The following table gives calculated values for the mean nearest-neighbour distance, work function and density of states near the Fermi level of 10 films with (110) faces. All values come from PBEsol calculations performed in GPAW 26.7.0.

| crystal | crystal structure | film | mean nearest-neighbour distance (Å) | work function (eV) | DOS within 0.2 eV of the Fermi level (states/eV per atom) |
|---|---|---|---|---|---|
| Zr2Ta3C5(110) | – | 8 Å, Zr at the surface | 2.0549 | 3.24 | 0.25 |
| TaC(110) | zinc blende | 10.2 Å | 2.0377 | 4.08 | 0.42 |
| TiGa(110) | P4/mmm | 21.6 Å | 2.7677 | 4.09 | 0.81 |
| Al(110) | fcc | 5.6 Å | 2.7802 | 4.15 | 0.44 |
| InAgAu(110) | half-Heusler | 11.3 Å | 2.7357 | 4.40 | 0.40 |
| Al2Cu(110) | antifluorite | 6.1 Å | 2.4726 | 4.54 | 0.44 |
| VFe(110) | CsCl type | 6.0 Å | 2.3989 | 4.67 | 0.96 |
| MnZn(110) | CsCl type | 6.2 Å | 2.5428 | 4.77 | 0.86 |
| TaNb(110) | CsCl type | 7.0 Å | 2.7778 | 4.77 | 1.18 |
| BeCoNiGe(110) | F-43m | 3.9 Å | 2.2674 | 4.80 | 0.59 |

A larger work function is usually accompanied by a higher density of states near the Fermi level in this table. An exception is BeCoNiGe(110) compared with VFe(110). Its work function is larger: 4.80 eV versus 4.67 eV. Its density of states near the Fermi level is lower: 0.59 states/eV per atom versus 0.96 states/eV per atom.

With work functions of 4.77 eV and 4.80 eV, TaNb(110) and BeCoNiGe(110) are almost alike in this respect, whereas their densities of states near the Fermi level, 1.18 states/eV per atom and 0.59 states/eV per atom, are clearly apart. The extremes of the work function in this set are BeCoNiGe(110), at 4.80 eV, and Zr2Ta3C5(110), at 3.24 eV, the former being the largest and the latter the smallest. Averaged over the 3 crystals that contain tantalum, the work function is 4.03 eV. For the remaining crystals the average is 4.49 eV.